Densities of states near the Fermi level of crystals of space group Pmn2_1

I ran RPBE calculations in GPAW for 11 crystals of space group Pmn2_1. The table gives their densities of states near the Fermi level. The structures were not relaxed with the method used here. That step was done with PBEsol. The mean atomic mass is simply taken from the composition.

| crystal | DOS within 0.2 eV of the Fermi level (states/eV per atom) | mean atomic mass (u) |
|---|---|---|
| FeCoB2 | 0.60 | 34 |
| NiPdSi2 | 0.25 | 55 |
| Pt2SiGe | 0.23 | 123 |
| PdPtSi2 | 0.23 | 89 |
| CoNiB2 | 0.45 | 35 |
| HgGeB2C | 0.23 | 61 |
| CoPtB2 | 0.40 | 69 |
| HgSnB2C | 0.25 | 71 |
| PdIrSi2 | 0.17 | 89 |
| CrCoB2 | 0.85 | 33 |
| GaPt2Sb | 0.25 | 145 |

Crystals with a higher density of states near the Fermi level mostly have a lower mean atomic mass. It is a tendency, not a strict rule. Compare GaPt2Sb with HgGeB2C. GaPt2Sb has the higher density of states near the Fermi level of the two, 0.25 states/eV per atom against 0.23 states/eV per atom. Its mean atomic mass is still higher, 145 u against 61 u. CrCoB2 has the highest density of states near the Fermi level in the table, at 0.85 states/eV per atom. PdIrSi2 has the lowest, at 0.17 states/eV per atom. Averaged over the 4 crystals that contain cobalt, the density of states near the Fermi level is 0.57 states/eV per atom. For the rest it is 0.23 states/eV per atom.